**Computed minimum direct gap and longitudinal speed of sound of crystals of three elements**

This file holds minimum direct gap and longitudinal speed of sound for 12 crystals of three elements. The values come from optB88-vdW calculations run in CP2K 2026.2.

| crystal | structure | minimum direct gap (eV) | longitudinal speed of sound (km/s) |
|---|---|---|---|
| HfPdSn | half-Heusler | 1.301 | 4.33 |
| TiPdSn | half-Heusler | 1.159 | 4.81 |
| ZrPdSn | half-Heusler | 0.997 | 4.84 |
| Si2Ge3Sn | Imm2 | 0.190 | 5.19 |
| TiPdGe | half-Heusler | 1.406 | 5.23 |
| Si7Ge4Sn3 | Cm | 0.411 | 5.50 |
| ZnGeP2 | I-42d | 1.006 | 5.68 |
| Al3As2P | I-4m2 | 2.027 | 6.41 |
| SrSnO3 | cubic perovskite | 1.487 | 6.51 |
| MgSnO3 | cubic perovskite | 1.747 | 7.05 |
| BaTiO3 | cubic perovskite | 1.861 | 7.30 |
| SrTiO3 | cubic perovskite | 2.179 | 8.10 |

Crystals with a larger minimum direct gap mostly have a higher longitudinal speed of sound as well. There are exceptions. HfPdSn is an exception. Its minimum direct gap is larger than that of Si7Ge4Sn3 (1.301 eV against 0.411 eV). Yet its longitudinal speed of sound is lower: 4.33 km/s against 5.50 km/s. SrTiO3 has the highest longitudinal speed of sound in the table, 8.10 km/s. HfPdSn has the lowest longitudinal speed of sound, 4.33 km/s. Replacing one element by the next one down its group does not move the longitudinal speed of sound steadily in one direction: TiPdSn 4.81 km/s, ZrPdSn 4.84 km/s, HfPdSn 4.33 km/s. For the 4 crystals that contain oxygen, the longitudinal speed of sound averages 7.24 km/s. For the remaining crystals it averages 5.25 km/s.